Mean nearest-neighbour distance, energy above the bulk and minimum direct gap for a set of sheets that contain tellurium

Listed below are the mean nearest-neighbour distance, energy above the bulk and minimum direct gap of 7 sheets that contain tellurium. All values were obtained from calculations with PBE+D4 in VASP 6.6.1.

| crystal | form | mean nearest-neighbour distance (Å) | energy above the bulk (J/m²) | minimum direct gap (eV) |
|---|---|---|---|---|
| Sb2Te3 | 2 layers | 2.9015 | 0.535 | 0.654 |
| Sb2Te2Se | 3 layers | 2.9615 | 0.579 | 0.204 |
| Bi2Te2Se | 3 layers | 3.0540 | 0.419 | 0.388 |
| In2TeSe | single layer | 2.7520 | 0.309 | 1.145 |
| Sb2TeSe2 | single layer | 2.8698 | 0.413 | 1.024 |
| Bi2Te3 | 3 layers | 3.0989 | 0.443 | 0.460 |
| BiTeI | single layer | 3.1133 | 0.299 | 2.001 |

- The highest energy above the bulk in the table is found for Sb2Te2Se (0.579 J/m²), the lowest for BiTeI (0.299 J/m²).
- For most entries, a larger minimum direct gap is accompanied by a lower energy above the bulk.
- An exception is found in Sb2Te3 and Bi2Te2Se: Sb2Te3 has the larger minimum direct gap of the two (0.654 eV against 0.388 eV), yet its energy above the bulk is higher than that of Bi2Te2Se (0.535 J/m² against 0.419 J/m²).